Volume per atom and minimum optical phonon frequency across crystals that contain thorium

Here are volume per atom and minimum optical phonon frequency for 6 crystals that contain thorium. None of these are measured. They were calculated with MACE-MPA-0 in MACE.

| crystal | structure | volume per atom (Å³) | min. optical phonon at Γ (cm⁻¹) |
|---|---|---|---|
| ThB6 | Pm-3m | 9.87 | 131 |
| ThZr2O6 | C2/m | 15.20 | 93 |
| ThCr2Ge2 | I4/mmm | 18.35 | 57 |
| ThGa2C | R-3m | 18.93 | −231 |
| Th2PIO2 | P4mm | 21.89 | 55 |
| ThGa2 | I4_1/amd | 22.37 | 57 |

As a rule, a higher minimum optical phonon frequency comes with a smaller volume per atom. The rule is not strict. The tendency does not hold for ThGa2 and ThGa2C. The minimum optical phonon frequency is 57 cm⁻¹ for ThGa2 and −231 cm⁻¹ for ThGa2C. The volume per atom is 22.37 Å³ for ThGa2 and 18.93 Å³ for ThGa2C, so larger for ThGa2.

Read the negative entries in this table as imaginary frequencies. An imaginary frequency means that the structure is not stable in this form.